### Maximum atomic spin moment, lattice parameter a and formation energy across crystals of space group Imma that contain oxygen

The table lists the maximum atomic spin moment, lattice parameter a and formation energy of 19 crystals of space group Imma that contain oxygen, calculated with PBE+U in VASP 6.6.1. The calculations do not produce the mean atomic mass. The formula determines it.

```
crystal    max. spin moment of an atom (μB)  a (Å)  mean atomic mass (u)  formation energy (eV/atom)
Li2CrCoO4                               2.9  5.780                 23.60                       −2.08
MgMnAlO4                                3.8  5.737                 24.32                       −2.84
LiMnFeO4                                4.3  5.846                 25.96                       −1.96
NaTiNiO4                                1.4  5.952                 27.65                       −2.23
LiFeRhO4                                4.2  5.961                 32.81                       −1.65
ZnCrCoO4                                2.9  5.863                 34.33                       −1.88
CrGaFeO4                                3.7  6.066                 34.51                       −2.12
MnGaNiO4                                4.3  5.930                 35.34                       −1.80
LiNiSbO4                                1.8  6.036                 35.91                       −1.89
ZnGaFeO4                                4.3  6.007                 36.42                       −1.95
MnNiSnO4                                4.6  6.266                 42.33                       −1.75
Co2SnO4                                 2.7  6.065                 42.94                       −1.66
ZnCoSnO4                                2.7  6.059                 43.86                       −1.80
LiVBiO4                                 1.1  6.141                 47.27                       −2.07
MgVPtO4                                 1.9  6.195                 47.76                       −1.94
In2FeO4                                 3.7  6.300                 49.93                       −1.83
Cr2PtO4                                 3.7  6.246                 51.87                       −1.54
Ba2CrGaO5                               2.9  5.858                 52.93                       −2.66
Gd2FeSbO7                               6.8  7.322                 54.92                       −2.84
```

A larger lattice parameter a usually goes with a higher mean atomic mass in this set. The trend fails for CrGaFeO4 against Ba2CrGaO5: CrGaFeO4 leads in lattice parameter a (6.066 Å against 5.858 Å), but its mean atomic mass is lower (34.51 u against 52.93 u). The lattice parameter a hardly separates LiMnFeO4 (5.846 Å) from Ba2CrGaO5 (5.858 Å), while the mean atomic mass does: 25.96 u against 52.93 u.